### Calculated outward shift of the neighbours, defect formation energy and maximum shift of a host atom of phosphorus vacancies

For 7 phosphorus vacancies I ran r2SCAN+D4 calculations in the unnamed code. The table shows the resulting outward shift of the neighbours, defect formation energy and maximum shift of a host atom.

```
crystal,crystal structure,defect,mean outward shift of neighbours (Å),defect formation energy (eV),max. shift of a host atom (Å)
Al3GaP4,P-43m,"P vacancy, cell of 31 atoms",-0.182,4.7,0.21
AlGa3P2N2,P3m1,"P vacancy (next to 3 Al and 1 Ga), +2.4% biaxial strain in the (0001) plane, cell of 31 atoms",-0.075,3.2,0.15
Ga4P3N,P-4m2,"P vacancy (site 1 of 2), cell of 31 atoms",-0.134,3.5,0.13
Ga3In2P3S3,Pmm2,"P vacancy (next to 4 Ga), cell of 32 atoms",-0.228,3.9,0.56
Ga4In3As2P5,Cm,"P vacancy (site 3 of 5), cell of 27 atoms",-0.192,3.0,0.47
Ca3Zn2Cu2P4,P-3m1,"P vacancy (3-fold site), cell of 32 atoms",0.019,4.7,0.05
In4PN3,P-43m,"P vacancy, cell of 31 atoms",-0.231,1.3,0.23
```

As a rough trend, the entries with a larger maximum shift of a host atom have a smaller outward shift of the neighbours. It doesn't hold for every pair. For the P vacancy in AlGa3P2N2 I get a maximum shift of a host atom of 0.15 Å and an outward shift of the neighbours of -0.075 Å, for the P vacancy in Ga4P3N a maximum shift of a host atom of 0.13 Å and an outward shift of the neighbours of -0.134 Å, so the P vacancy in AlGa3P2N2 has the larger maximum shift of a host atom but its outward shift of the neighbours is larger. I get the largest outward shift of the neighbours for the P vacancy in Ca3Zn2Cu2P4, 0.019 Å, and the smallest outward shift of the neighbours for the P vacancy in In4PN3, -0.231 Å. The defect energies are for neutral defects, with atoms exchanged with the pure elements.